The electron affinity, ionisation energy and band gap of 12 sheets that contain molybdenum appear in the table that follows. They come from calculations with r2SCAN+rVV10, carried out in VASP.

```
crystal,form,electron affinity (eV),ionisation energy (eV),band gap (eV)
MoO3,3 layers,6.615,8.89,2.273
CoMoTeO6,single layer,4.901,6.58,1.679
Hg2MoO4,2 layers,4.771,7.08,2.308
CdMoTeO6,single layer,4.712,8.29,3.581
ZnMoO4,single layer,4.630,7.98,3.349
Mo2SeS3,2 layers,4.519,5.89,1.367
MoSe2,5 layers,4.169,5.22,1.051
MoTe4Br,2 layers,4.002,5.16,1.156
WMoTe3Se,2 layers,3.983,5.16,1.181
MoTe2,3 layers,3.974,4.99,1.013
WMoSe4,single layer,3.870,5.46,1.594
WMoTe4,3 layers,3.837,4.98,1.145
```

Crystals with a larger electron affinity tend, on the whole, to have a higher ionisation energy as well. Compare MoTe4Br with WMoSe4: MoTe4Br has the larger electron affinity, 4.002 eV as against 3.870 eV, and yet its ionisation energy (5.16 eV) is lower than that of WMoSe4 (5.46 eV).